Calculations with LDA in GPAW 26.7.0 give the maximum gap near the Fermi level and maximum atomic spin moment for each of the 11 point defects in crystals that contain hafnium in the table. The structures used here come from an earlier relaxation with PBEsol.

\begin{tabular}{lrrrr}
\hline
crystal & crystal structure & defect & max. gap near the Fermi level (eV) & max. spin moment of an atom (μB) \\
\hline
Hf3N4 & I-43d & 16.7\% Mn & 0.34 & 2.5 \\
Mg4HfN4 & P-43m & C-doped, cell of 36 atoms & 1.70 & 0.2 \\
HfSi5N8 & I-4 & N interstitial, cell of 29 atoms & 1.90 & 0.1 \\
Sr2HfTiO6 & I4/m & 8.33\% N & 1.93 & 0.2 \\
HfTiO4 & Pmc2\_1 & Hf vacancy, cell of 23 atoms & 2.10 & 0.6 \\
HfSnO4 & Cmmm & Hf vacancy, cell of 23 atoms & 2.54 & 0.4 \\
Zr2HfTiO8 & I-4 & Zr vacancy (4-fold site), cell of 23 atoms & 3.00 & 0.3 \\
ZrHfO4 & C2/m & Hf vacancy, cell of 35 atoms & 3.20 & 0.5 \\
HfO2 & P4\_2/nmc & Hf vacancy, cell of 23 atoms & 3.53 & 0.4 \\
HfSiO4 & F-43m & Bi-doped, cell of 24 atoms & 3.76 & 0.1 \\
ZrHf3O8 & Amm2 & F-doped, cell of 24 atoms & 4.12 & 0.2 \\
\hline
\end{tabular}

No crystal in the table has a maximum gap near the Fermi level above that of F-doped ZrHf3O8, which is 4.12 eV, and none has one below that of Hf3N4 with 16.7% Mn, which is 0.34 eV. In this table, the maximum gap near the Fermi level and the maximum atomic spin moment show no clear relation to each other.